### Crystals of space group P4/mmm: maximum zone-centre phonon frequency without LO shift and transverse speed of sound

For 12 crystals of space group P4/mmm, maximum zone-centre phonon frequency without LO shift and transverse speed of sound were calculated with PBE, using VASP. The table gives the results.

```
crystal     max. phonon at Γ, no LO shift (cm⁻¹)  transverse speed of sound (km/s)
RbNaTa2O6                                    831                              3.82
Sr3Zr2SnO9                                   758                              4.03
BaSrHf2O6                                    750                              3.59
NaLaTi2O6                                    749                              4.33
TaAlPb2O6                                    702                              3.28
TaWC2                                        598                              3.70
NiRuSi2                                      428                              3.07
CuIr                                         238                              2.14
NaAgCl2                                      189                              1.74
YPbPSe                                       177                              2.45
MgIn3                                        175                              1.32
Pb2TeS                                        85                              1.85
```

Of all entries, RbNaTa2O6 shows the highest maximum zone-centre phonon frequency without LO shift (831 cm⁻¹) and Pb2TeS the lowest (85 cm⁻¹). Sorting by maximum zone-centre phonon frequency without LO shift brings out a trend. A higher maximum zone-centre phonon frequency without LO shift generally means a higher transverse speed of sound. The tendency does not always hold. For RbNaTa2O6, the maximum zone-centre phonon frequency without LO shift is higher than for NaLaTi2O6 (831 cm⁻¹ against 749 cm⁻¹), and still its transverse speed of sound is lower (3.82 km/s against 4.33 km/s). Averaged over the 5 crystals that contain oxygen, the maximum zone-centre phonon frequency without LO shift comes to 758 cm⁻¹. Over the others it comes to 270 cm⁻¹.